## Computed maximum atomic spin moment and density of states near the Fermi level for films with (010) faces

This table collects the maximum atomic spin moment and density of states near the Fermi level of 18 films with (010) faces. Each value was calculated in VASP with r2SCAN. All calculations start from structures relaxed beforehand with PBEsol.

| crystal | crystal structure | film | max. spin moment of an atom (μB) | DOS within 0.2 eV of the Fermi level (states/eV per atom) |
|---|---|---|---|---|
| NiPt2Ir(010) | – | 8 Å, Ni at the surface | 0.8 | 1.233 |
| V2CoSe4(010) | C2/m | 5.0 Å | 1.6 | 0.291 |
| FeCo(010) | Cmme | 7.9 Å | 2.9 | 0.669 |
| Fe2Co2NiPt(010) | Amm2 | 5.5 Å | 3.2 | 0.739 |
| CrCo2Pd3O6(010) | C2/m | 12.8 Å | 2.8 | 0.248 |
| Fe3Co2(010) | Fmmm | 7.9 Å | 2.9 | 0.659 |
| Fe3Co(010) | Immm | 4.0 Å | 2.9 | 0.713 |
| CoNi2Pt2(010) | Imm2 | 3.6 Å | 2.2 | 0.974 |
| Zr2VN3(010) | Immm | 8.9 Å | 1.9 | 0.364 |
| VMo2Si5Ge(010) | Cm | 9.0 Å | 1.6 | 0.489 |
| NbMnP(010) | Pnma | 7.1 Å | 3.5 | 0.719 |
| CoNiRu(010) | Pmm2 | 8.9 Å | 2.0 | 1.172 |
| VGeSn(010) | Fdd2 | 4.5 Å | 0.5 | 0.655 |
| FeB4(010) | Pnnm | 7.9 Å | 1.1 | 0.295 |
| FeNiB2(010) | P2_1/m | 4.5 Å | 2.2 | 0.432 |
| Zr2Ti2CrN5(010) | Immm | 8.7 Å | 3.3 | 0.309 |
| Fe2SnSb3(010) | – | 13 Å, Sn at the surface | 2.2 | 0.532 |
| MnCoP(010) | Pnma | 3.4 Å | 3.6 | 0.740 |

Within this set, the density of states near the Fermi level does not follow the maximum atomic spin moment in any clear way. Splitting the table by whether the crystals contain vanadium gives a mean maximum atomic spin moment of 1.4 μB for those 4 and 2.5 μB for the rest.